For 10 crystals of three elements, the table gives the elastic constant C12, elastic constant C33, elastic constant C11 and Young's modulus. These are calculated values, obtained with PET-OMat-S in UPET.

| crystal | C12 (GPa) | C33 (GPa) | C11 (GPa) | Young's modulus (GPa) |
|---|---|---|---|---|
| Ga2AsP (R3m) | 37.86 | 141 | 128.87 | 105.4 |
| AlNiCu3 (R3m) | 102.94 | 251 | 214.37 | 138.3 |
| ScTl3C3 (P6_3/mmc) | 85.18 | 99 | 174.86 | 96.1 |
| NbV4C5 (I4/mmm) | 183.45 | 564 | 522.46 | 455.9 |
| Co3NiSn4 (R3) | 83.11 | 178 | 177.44 | 118.9 |
| Fe2TeSe (P-3m1) | 63.30 | 115 | 132.31 | 78.1 |
| Si14GeC (P-4m2) | 30.89 | 154 | 181.72 | 150.7 |
| AlInP2 (P3m1) | 47.39 | 145 | 121.15 | 96.2 |
| Co2Cu2Pt (R3m) | 131.13 | 289 | 324.01 | 200.6 |
| Zr3CN2 (I4/mmm) | 162.97 | 466 | 427.50 | 369.8 |

Of all the crystals listed, NbV4C5 has the highest Young's modulus (455.9 GPa) and Fe2TeSe the lowest (78.1 GPa). There is a tendency for the elastic constant C33 and the Young's modulus to rise together, so a higher elastic constant C33 usually comes with a higher Young's modulus.

Compare AlNiCu3 and Si14GeC. The elastic constant C33 is higher for AlNiCu3 (251 GPa against 154 GPa), but the Young's modulus of AlNiCu3 is lower (138.3 GPa against 150.7 GPa), contrary to the trend. If we split the table, the 4 crystals that contain carbon come to a mean Young's modulus of 268.1 GPa, compared with 122.9 GPa for the remaining ones.